This table gives the Debye temperature, volume per atom, Young's modulus and density of 12 crystals that contain aluminium. The values are results of calculations with EAM in LAMMPS 22 Jul 2025.

| crystal | elastic Debye temperature (K) | volume per atom (Å³) | Young's modulus (GPa) | density (g/cm³) |
|---|---|---|---|---|
| AlAg (P-6m2) | 263 | 17.03 | 73.36 | 6.57 |
| Al2Pb (CdI2 type) | 156 | 22.72 | 30.64 | 6.36 |
| AlNi (CsCl type) | 487 | 11.36 | 177.94 | 6.26 |
| TiAlAg6 (Pmm2) | 243 | 17.21 | 83.22 | 8.71 |
| TiAl3 (Pmm2) | 476 | 16.76 | 112.77 | 3.19 |
| Al2Cu (I4/mmm) | 541 | 13.43 | 190.26 | 4.84 |
| AlPtMo6 (P-4m2) | 418 | 16.23 | 269.99 | 10.20 |
| Al8Co3Ni (Pm-3m) | 429 | 14.87 | 111.94 | 4.20 |
| AlW2Mo (Imm2) | 356 | 16.32 | 243.30 | 12.48 |
| Al2Cu2Pt (C2/m) | 288 | 13.81 | 104.26 | 9.04 |
| AlCuAg2 (C2/c) | 293 | 15.79 | 105.42 | 8.05 |
| Al3Ag (I4/mmm) | 313 | 16.72 | 73.00 | 4.69 |

The Debye temperature reaches its maximum for Al2Cu and its minimum for Al2Pb. The two values are 541 K and 156 K. The Young's modulus and the Debye temperature tend to rise together. Where the Young's modulus is higher, the Debye temperature is mostly higher too. Compare AlPtMo6 and AlNi. The Young's modulus of AlPtMo6 is higher, at 269.99 GPa against 177.94 GPa. Yet its Debye temperature is lower: 418 K against 487 K.